Crystals of space group R3 compared by formation energy, effective electron mass and effective hole mass

This entry collects calculated values of the formation energy, effective electron mass and effective hole mass for 7 crystals of space group R3. All calculations were carried out in VASP at the PBEsol level.

```
crystal	formation energy (eV/atom)	electron mass (mₑ)	hole mass (mₑ)
Cd3Se2S	-0.575	0.07	0.20
Ga2InP3	-0.307	0.12	0.22
Mg6TeSeS4	-1.264	0.23	0.73
Os4Si3Ge	-0.283	1.70	1.09
AlGaBi2O6	-1.906	0.50	1.68
La3ScO6	-3.485	0.79	2.07
LuGa4In3O12	-1.969	0.23	2.89
```

Of all entries, the effective hole mass is largest for LuGa4In3O12 and smallest for Cd3Se2S, the values being 2.89 mₑ and 0.20 mₑ respectively. A tendency can be seen for the effective hole mass to be smaller in those crystals whose formation energy is higher. One departure from this pattern concerns Os4Si3Ge and Cd3Se2S. The formation energy of Os4Si3Ge is higher (−0.283 eV/atom against −0.575 eV/atom), while its effective hole mass is larger (1.09 mₑ against 0.20 mₑ).